### Poisson's ratio and mean nearest-neighbour distance in crystals of space group I-4m2 that contain nitrogen

The table lists the calculated Poisson's ratio and mean nearest-neighbour distance of 9 crystals of space group I-4m2 that contain nitrogen, obtained with PET-OMat-S in UPET 0.3.1.

| crystal | Poisson's ratio | mean nearest-neighbour distance (Å) |
|---|---|---|
| AlGa2In2N5 | 0.27 | 2.004 |
| Ga3As2N | 0.24 | 2.274 |
| Ga2InSbN2 | 0.40 | 2.184 |
| AlGa2P2N | 0.25 | 2.215 |
| Ga3B2N5 | 0.24 | 1.770 |
| Al3As2N | 0.25 | 2.231 |
| Al3P2N | 0.26 | 2.178 |
| Hf4CN2 | 0.25 | 2.243 |
| In3As2N | 0.30 | 2.464 |

Among these crystals the mean nearest-neighbour distance is largest for In3As2N (2.464 Å) and smallest for Ga3B2N5 (1.770 Å). No consistent connection between mean nearest-neighbour distance and Poisson's ratio appears in the table. The mean nearest-neighbour distance of Ga2InSbN2 (2.184 Å) is close to that of Al3P2N (2.178 Å), while the Poisson's ratio is 0.40 and 0.26 respectively.